Crystals that contain tungsten: density of states near the Fermi level and formation energy

Calculations with LDA in VASP 6.6.1 supplied the density of states near the Fermi level and formation energy for the 13 crystals that contain tungsten listed here. No calculation was needed for the mean atomic mass, which is fixed by the composition of each crystal.

| crystal | DOS within 0.2 eV of the Fermi level (states/eV per atom) | mean atomic mass (u) | formation energy (eV/atom) |
|---|---|---|---|
| HfTiWN3 (P3m1) | 0.4 | 75.37 | -1.546 |
| ZrWN2 (Pmm2) | 0.1 | 75.77 | -1.355 |
| Ta3WN4 (P-3m1) | 0.2 | 97.84 | -1.258 |
| Ta2WN3 (R32) | 0.3 | 97.96 | -1.231 |
| HfNbW2N4 (P3m1) | 0.5 | 86.89 | -1.044 |
| ZrWN (P3m1) | 0.3 | 96.36 | -0.924 |
| Pt2W (Cmcm) | 0.4 | 191.33 | -0.372 |
| ZrWSi2 (Pmmm) | 0.6 | 82.81 | -0.219 |
| W2Si3 (I4/mmm) | 0.6 | 90.39 | -0.202 |
| AlCoW (P3_112) | 0.7 | 89.92 | -0.077 |
| WMo2 (Cmmm) | 0.5 | 125.25 | -0.009 |
| WMo4 (Fmmm) | 0.6 | 113.53 | 0.002 |
| CoWAs (P4/nmm) | 1.0 | 105.90 | 0.019 |

Of all the entries, CoWAs shows the highest formation energy and HfTiWN3 the lowest: 0.019 eV/atom against -1.546 eV/atom. Broadly speaking, formation energy and density of states near the Fermi level increase together in this table.

The trend fails for WMo2 against ZrWSi2: WMo2 leads in formation energy (-0.009 eV/atom against -0.219 eV/atom), but its density of states near the Fermi level is lower (0.5 states/eV per atom against 0.6 states/eV per atom). A mean formation energy of -1.226 eV/atom is found for the 6 entries that contain nitrogen, compared with -0.123 eV/atom for the rest.